In the table, 9 films with (001) faces are listed together with their work function, maximum atomic spin moment, density of states near the Fermi level and surface energy, obtained from PBEsol calculations performed in VASP 6.6.1.

| crystal | crystal structure | film | work function (eV) | max. spin moment of an atom (μB) | DOS within 0.2 eV of the Fermi level (states/eV per atom) | surface energy (J/m²) |
|---|---|---|---|---|---|---|
| NiPt3(001) | C2/c | 4.4 Å | 5.6 | 0.96 | 1.74 | 1.896 |
| HfVO4(001) | P2_1/c | 10.2 Å | 4.3 | 1.44 | 0.39 | 1.132 |
| Co(001) | fcc | 13.8 Å | 4.8 | 1.83 | 1.18 | 2.960 |
| CoPt(001) | P2/m | 12.9 Å | 5.4 | 1.91 | 1.14 | 2.073 |
| Co3Ni2Pt(001) | I4_1/amd | 5.3 Å | 4.8 | 1.94 | 1.63 | 2.897 |
| Fe2Si(001) | I4/mmm | 13.2 Å | 4.6 | 2.19 | 0.93 | 3.162 |
| FeCo2(001) | I4/mmm | 5.3 Å | 4.7 | 2.39 | 1.30 | 3.000 |
| Fe(001) | bcc | 10.1 Å | 4.0 | 2.89 | 1.20 | 3.005 |
| GdP(001) | rock salt | 8.5 Å | 3.9 | 6.80 | 0.09 | 0.835 |

The maximum atomic spin moments roughly run against the work functions, with the smaller maximum atomic spin moments found mostly among the crystals of larger work function. Compare Co3Ni2Pt(001) and HfVO4(001): the work function is larger for Co3Ni2Pt(001) (4.8 eV against 4.3 eV), whereas the maximum atomic spin moment of Co3Ni2Pt(001) is larger (1.94 μB against 1.44 μB). This does not follow the tendency. Of the crystals listed, GdP(001) has the largest maximum atomic spin moment, 6.80 μB, and NiPt3(001) has the smallest maximum atomic spin moment, 0.96 μB.